**Computed maximum atomic spin moment and maximum gap near the Fermi level for point defects in crystals that contain tantalum**

This table gives calculated maximum atomic spin moment and maximum gap near the Fermi level for 6 point defects in crystals that contain tantalum. The calculations used PBE and were run in GPAW.

```
crystal    crystal structure                               defect  max. spin moment of an atom (μB)  max. gap near the Fermi level (eV)
TaNbO5                  Pmm2     H interstitial, cell of 29 atoms                             0.252                                0.69
TaCu3S4                P-43m  Cu-on-Ta antisite, cell of 32 atoms                             0.259                                1.45
Na2TaNbO6                R-3         Nb vacancy, cell of 39 atoms                             0.356                                1.75
Y3TaO7                  Cmcm                             8.33% Zr                             0.436                                2.81
Ta2O5                   Cmmm           Mo-doped, cell of 28 atoms                             0.774                                1.41
TaFeO4                P2_1/c     O interstitial, cell of 37 atoms                             3.788                                0.64
```

Within this set, the maximum gap near the Fermi level does not follow the maximum atomic spin moment in any recognizable way.